## Calculated maximum zone-centre phonon frequency without LO shift and effective hole mass for a set of crystals that contain cadmium

The table lists the maximum zone-centre phonon frequency without LO shift and effective hole mass of 13 crystals that contain cadmium, calculated at the PBE+D3(BJ) level with the unnamed code.

| crystal | structure | max. phonon at Γ, no LO shift (cm⁻¹) | hole mass (mₑ) |
|---|---|---|---|
| CdHgH3F | Amm2 | 1889 | 0.5 |
| CdMoTeO6 | P-42_1m | 939 | 1.8 |
| CdSnO2 | P4mm | 464 | 0.8 |
| Ti2Cd2P3Cl3 | C2/m | 368 | 0.7 |
| MgCdCl4 | C2/m | 295 | 1.5 |
| CdCl2 | P-4m2 | 235 | 1.1 |
| Cd2BrCl3 | P3m1 | 227 | 1.1 |
| CaCdBr4 | P2/m | 224 | 1.0 |
| CdHgCl4 | C2/m | 217 | 1.3 |
| ZnCd3Se4 | I-42m | 195 | 0.2 |
| CdPbTeSe | R3m | 176 | 0.7 |
| CdPbI4 | R-3m | 136 | 0.9 |
| CdPbI4 | P3m1 | 136 | 1.0 |

Within this table, no clear relation between the maximum zone-centre phonon frequency without LO shift and the effective hole mass is apparent. The largest effective hole mass in the table, 1.8 mₑ, belongs to CdMoTeO6, and the smallest, 0.2 mₑ, to ZnCd3Se4.